# Crystals that contain nitrogen: minimum direct gaps

This table covers 11 crystals that contain nitrogen. Listed are minimum direct gaps, calculated at the G0W0@PBE level with VASP 6.6.1. Geometries come from an earlier relaxation with PBEsol. Unlike the other columns, mean atomic mass follows from the formula alone.

```
crystal	structure	mean atomic mass (u)	minimum direct gap (eV)
NaSi2N3	Cmc2_1	20.2	6.14
KNO2	Cm	21.3	6.99
Al3GaB2N6	P3m1	21.4	5.03
Al2GaN3	Immm	27.6	4.25
Al2GaN3	I4/mmm	27.6	4.92
Ca3PN	Pm-3m	33.0	1.75
ZnAl2SnN4	Pm	36.8	1.83
NbNO	I4_1md	41.0	2.18
InAlN2	P4/mmm	42.5	3.42
Sr3PN	Pm-3m	61.6	1.06
Sr3BiN	Pm-3m	97.2	0.54
```

In most pairs of crystals, the one with the larger minimum direct gap has the lower mean atomic mass. An exception: InAlN2 has a minimum direct gap of 3.42 eV against 1.75 eV for Ca3PN, so the larger value, but a mean atomic mass of 42.5 u against 33.0 u, which is higher. Of all entries, KNO2 shows the largest minimum direct gap and Sr3BiN the smallest: 6.99 eV against 0.54 eV.